## Calculated gap between filled and empty levels and maximum atomic spin moment of point defects in crystals that contain barium

The calculations covered 10 point defects in crystals that contain barium. They were done in GPAW with HSE06@PBE. The table records the gap between filled and empty levels and maximum atomic spin moment for each. We did not relax the structures here. That had been done earlier with r2SCAN.

| crystal | crystal structure | defect | gap between filled and empty levels (eV) | max. spin moment of an atom (μB) |
|---|---|---|---|---|
| Ba2TlPCl2 | P-6m2 | Tl-on-Ba antisite, cell of 24 atoms | 0.5 | 0.059 |
| BaZr2SnO6 | Pmm2 | Bi-doped, cell of 40 atoms | 0.9 | 0.259 |
| BaSi6N8 | Imm2 | 12.5% C | 1.0 | 0.184 |
| BaC2S2N2 | C2/c | N vacancy, cell of 27 atoms | 1.4 | 0.200 |
| Ba2ZnGe2O7 | P-42_1m | Sb-doped, cell of 24 atoms | 1.5 | 0.143 |
| BaSnO3 | cubic perovskite | 25% Au | 1.5 | 0.448 |
| BaI2 | P-62m | S-doped, cell of 27 atoms | 1.6 | 0.312 |
| K2BaMgP2O8 | P-3m1 | Sn-doped, cell of 42 atoms | 2.1 | 0.341 |
| BaClF | P4/nmm | 12.5% O | 2.9 | 0.468 |
| BaO2 | I4/mmm | Y-doped, cell of 24 atoms | 3.0 | 0.333 |

Gap between filled and empty levels and maximum atomic spin moment tended to rise together. A larger gap between filled and empty levels usually came with a larger maximum atomic spin moment. An exception appeared with Sb-doped Ba2ZnGe2O7. Its gap between filled and empty levels of 1.5 eV exceeded the 0.9 eV of Bi-doped BaZr2SnO6. Its maximum atomic spin moment of 0.143 μB was nonetheless smaller than that of Bi-doped BaZr2SnO6, which was 0.259 μB. The largest gap between filled and empty levels belonged to Y-doped BaO2. It came to 3.0 eV. The smallest belonged to the Tl-on-Ba antisite in Ba2TlPCl2, at 0.5 eV.